The following entries cover 9 crystals of space group P4/mmm. Their bulk modulus, Debye temperature and volume per atom are calculated values, obtained with PET-OMat-S in UPET 0.3.1.

```
crystal,bulk modulus (GPa),elastic Debye temperature (K),volume per atom (Å³)
TaRh6W,261,441,14.6
TaCo2Ir,257,443,13.1
ReMoO6,213,676,13.8
Ti2NiW,164,320,14.9
AgMo,163,277,16.4
Nb2Cu,145,254,18.3
Sr2MnFeO6,124,578,11.8
Sn3PbSe2S2,48,218,27.0
Na2BrCl,21,248,25.4
```

The Debye temperature ranges from 218 K for Sn3PbSe2S2 to 676 K for ReMoO6. On the whole, the volume per atom is smaller where the Debye temperature is higher. The tendency does not hold for ReMoO6 and TaCo2Ir. With a Debye temperature of 676 K, ReMoO6 exceeds TaCo2Ir (443 K), while its volume per atom of 13.8 Å³ is larger than the 13.1 Å³ of TaCo2Ir.